### Crystals of space group Imm2 that contain nitrogen: longitudinal speed of sound and minimum optical phonon frequency

Below are the longitudinal speed of sound and minimum optical phonon frequency of 8 crystals of space group Imm2 that contain nitrogen. Each value comes from a PET-OMat-S calculation carried out in UPET.

```
crystal     longitudinal speed of sound (km/s)  min. optical phonon at Γ (cm⁻¹)
In7As2P3N2                                4.48                               36
TiNb3N2                                   6.17                              139
ScGaInN3                                  6.29                              114
HfCrN2                                    6.31                               92
Ta5VC3N3                                  6.32                              117
Ta3NbN4                                   6.94                              142
ZrWN2                                     7.00                              213
NbVN2                                     9.23                              301
```

On the whole, the minimum optical phonon frequency is higher where the longitudinal speed of sound is higher, although the rule is not strict. Not every pair fits, however. Compared with TiNb3N2, HfCrN2 has the higher longitudinal speed of sound, 6.31 km/s against 6.17 km/s, and still its minimum optical phonon frequency of 92 cm⁻¹ is lower than the 139 cm⁻¹ of TiNb3N2. The 3 crystals that contain niobium have a mean longitudinal speed of sound of 7.45 km/s, against 6.08 km/s for the others.